Here we have 8 crystals of space group P4/mmm, and for each one the elastic constant C12 and formation energy were calculated with MACE-MPA-0, using MACE 0.3.16. These calculations don't tell us whether all of these crystals can actually be made, and some of them exist only on paper.

```
crystal     C12 (GPa)  formation energy (eV/atom)
SrCaHf2O6        81.9                      -3.464
NaLiIn2O2        29.2                      -1.112
TiAl2Rh         119.0                      -0.648
Fe2CoNi8Pd      162.9                      -0.033
Sr2ZrSnO6       110.9                      -2.846
InAlN2           86.5                      -0.249
Fe3Co4Ni5       159.5                      -0.045
Au6PdPt         135.7                      -0.020
```

The elastic constant C12 and the formation energy go the same way on the whole, in that the higher the one, the higher the other, as a rule rather than without fail. The tendency does not hold for every pair. SrCaHf2O6 has the higher elastic constant C12 (81.9 GPa against 29.2 GPa for NaLiIn2O2), yet its formation energy of -3.464 eV/atom is lower than that of NaLiIn2O2, at -1.112 eV/atom. Averaged over the 3 crystals that contain oxygen, the elastic constant C12 is 74.0 GPa. For the remaining ones it is 132.7 GPa.